The values in this table come from PBE calculations in VASP 6.6.1 and cover the transverse speed of sound and formation energy of 14 crystals of the Cu3Au type.

```json
[
  {"crystal": "Al3Co", "transverse speed of sound (km/s)": 3.74, "formation energy (eV/atom)": -0.22},
  {"crystal": "Zr3Al", "transverse speed of sound (km/s)": 3.06, "formation energy (eV/atom)": -0.30},
  {"crystal": "Ni3Pd", "transverse speed of sound (km/s)": 2.91, "formation energy (eV/atom)": 0.03},
  {"crystal": "Ni3Sn", "transverse speed of sound (km/s)": 2.88, "formation energy (eV/atom)": -0.19},
  {"crystal": "Pd3Rh", "transverse speed of sound (km/s)": 2.41, "formation energy (eV/atom)": 0.08},
  {"crystal": "Cu3Pd", "transverse speed of sound (km/s)": 2.24, "formation energy (eV/atom)": -0.10},
  {"crystal": "CuPd3", "transverse speed of sound (km/s)": 2.15, "formation energy (eV/atom)": -0.07},
  {"crystal": "LaPd3", "transverse speed of sound (km/s)": 2.14, "formation energy (eV/atom)": -0.80},
  {"crystal": "LuGa3", "transverse speed of sound (km/s)": 2.10, "formation energy (eV/atom)": -0.48},
  {"crystal": "LaSn3", "transverse speed of sound (km/s)": 1.93, "formation energy (eV/atom)": -0.58},
  {"crystal": "AgPt3", "transverse speed of sound (km/s)": 1.86, "formation energy (eV/atom)": 0.03},
  {"crystal": "NiAg3", "transverse speed of sound (km/s)": 1.73, "formation energy (eV/atom)": 0.18},
  {"crystal": "Zn3Au", "transverse speed of sound (km/s)": 1.09, "formation energy (eV/atom)": -0.11},
  {"crystal": "LuTl3", "transverse speed of sound (km/s)": 1.01, "formation energy (eV/atom)": -0.11}
]
```

The highest transverse speed of sound belongs to Al3Co (3.74 km/s), the lowest to LuTl3 (1.01 km/s). The formation energy does not follow the transverse speed of sound in any clear way here. The transverse speed of sound hardly separates CuPd3 (2.15 km/s) from LaPd3 (2.14 km/s), while the formation energy does: -0.07 eV/atom against -0.80 eV/atom.